### Calculated elastic constant C44 and bulk modulus of crystals of space group P-3m1

We calculated the elastic constant C44 and bulk modulus of 10 crystals of space group P-3m1 with SevenNet-0, using SevenNet 0.13.0, and collected the results in this table.

```json
[
  {"crystal": "Sn3TeSe2", "C44 (GPa)": 35.33, "bulk modulus (GPa)": 40},
  {"crystal": "VMnSb2", "C44 (GPa)": 61.57, "bulk modulus (GPa)": 86},
  {"crystal": "ZrWN2", "C44 (GPa)": 62.85, "bulk modulus (GPa)": 373},
  {"crystal": "MnCr2Sb3", "C44 (GPa)": 58.21, "bulk modulus (GPa)": 76},
  {"crystal": "SnPb2Se3", "C44 (GPa)": 32.25, "bulk modulus (GPa)": 42},
  {"crystal": "MnFe2Ni9", "C44 (GPa)": 50.21, "bulk modulus (GPa)": 180},
  {"crystal": "Mg3P2", "C44 (GPa)": 29.48, "bulk modulus (GPa)": 67},
  {"crystal": "Na3I2Cl", "C44 (GPa)": 9.84, "bulk modulus (GPa)": 17},
  {"crystal": "Ti4W2CN", "C44 (GPa)": 47.32, "bulk modulus (GPa)": 220},
  {"crystal": "NbCr2C3", "C44 (GPa)": 103.07, "bulk modulus (GPa)": 306}
]
```

On the whole, a higher elastic constant C44 goes along with a higher bulk modulus in this table. Compare Sn3TeSe2 with Mg3P2. Although the elastic constant C44 of Sn3TeSe2 is higher (35.33 GPa against 29.48 GPa), its bulk modulus is lower, at 40 GPa against 67 GPa. A further case is VMnSb2 compared with Ti4W2CN. With 61.57 GPa against 47.32 GPa, the elastic constant C44 of VMnSb2 is higher, yet its bulk modulus is lower: 86 GPa for VMnSb2 and 220 GPa for Ti4W2CN. The highest elastic constant C44 in the table belongs to NbCr2C3, at 103.07 GPa, and the lowest elastic constant C44 belongs to Na3I2Cl, at 9.84 GPa.